### Results for crystals that contain oxygen: formation energy, density and volume per atom

This table collects calculated formation energy, density and volume per atom for 9 crystals that contain oxygen, obtained with SevenNet-0 in SevenNet 0.13.0.

```
crystal      structure  formation energy (eV/atom)  density (g/cm³)  volume per atom (Å³)
CsKINO8          I-4m2                       -0.54            3.217                 18.97
TiSnSeO2          Pmm2                       -1.65            5.127                 17.98
Na4TaSb3O12        P-1                       -1.87            5.804                 11.88
ZnGa2O4         spinel                       -1.81            5.900                 10.81
Ba2ZrNbO6       P4/mmm                       -3.02            6.174                 14.92
BaSrRuSnO6         I-4                       -1.96            6.514                 13.78
ZrTi2PbO6       P4/mmm                       -2.45            6.769                 12.02
SrZrHfPbO6       F-43m                       -2.91            7.533                 14.56
ZrHf2GeO8         Pmm2                       -2.89            8.024                 11.19
```

The density generally runs against the formation energy: a higher formation energy mostly comes with a lower density. ZrTi2PbO6 has a higher formation energy than Ba2ZrNbO6 (-2.45 eV/atom against -3.02 eV/atom), yet its density is higher: 6.769 g/cm³ against 6.174 g/cm³. A mean density of 7.125 g/cm³ holds for the 4 crystals that contain zirconium, and a mean of 5.312 g/cm³ for all others.